For 15 films that contain oxygen, ionisation energy, minimum direct gap and electron affinity were calculated with PBE+D3, using VASP. The results are collected below. The calculations start from structures that had already been relaxed with PBE.

\begin{tabular}{lrrrrr}
\hline
crystal & crystal structure & film & ionisation energy (eV) & minimum direct gap (eV) & electron affinity (eV) \\
\hline
CdO(110) & zinc blende & 10.9 Å & 5.68 & 0.484 & 5.2 \\
KNa2AuO2(001) & Pnnm & 7.9 Å & 2.98 & 1.163 & 1.8 \\
Cd2SnO4(010) & Pbam & 15.2 Å & 5.85 & 0.489 & 5.4 \\
MgSiO3(0001) & R-3 & 9.2 Å & 5.10 & 4.148 & 1.1 \\
MgZnO2(110) & P4/mmm & 8.6 Å & 4.59 & 2.454 & 3.4 \\
SiGeO4(010) & P2\_1/c & 8.7 Å & 8.39 & 2.802 & 5.6 \\
Mg2SnO4(100) & Pbam & 7.8 Å & 6.53 & 1.827 & 4.9 \\
ZnO(10-10) & wurtzite & 5.7 Å & 5.85 & 1.306 & 4.5 \\
Ga2O3(11-20) & R-3 & 10.2 Å & 7.64 & 2.055 & 5.7 \\
SiO2(100) & P4\_12\_12 & 10.2 Å & 7.15 & 2.195 & 5.0 \\
Mg2ZnCdO4(010) & Amm2 & 12.0 Å & 5.45 & 1.115 & 4.4 \\
SiCO4(110) & C222\_1 & 9.0 Å & 9.03 & 4.788 & 4.3 \\
SiGeN2O(010) & Cm & 4.5 Å & 6.29 & 0.756 & 5.6 \\
LaAgO2(11-20) & R-3m & 5.8 Å & 3.93 & 2.271 & 1.8 \\
GeSnO4(001) & P2\_1/c & 7.7 Å & 7.21 & 1.195 & 6.0 \\
\hline
\end{tabular}

No crystal in the table exceeds the ionisation energy of SiCO4(110), 9.03 eV, and none falls below that of KNa2AuO2(001), 2.98 eV. A larger electron affinity tends to come with a higher ionisation energy. The trend does not always hold. Cd2SnO4(010) has a larger electron affinity than SiCO4(110) (5.4 eV against 4.3 eV), yet its ionisation energy is lower: 5.85 eV compared with 9.03 eV. Crystals that contain silicon, 5 in number, average 7.19 eV in ionisation energy, compared with 5.57 eV for the rest.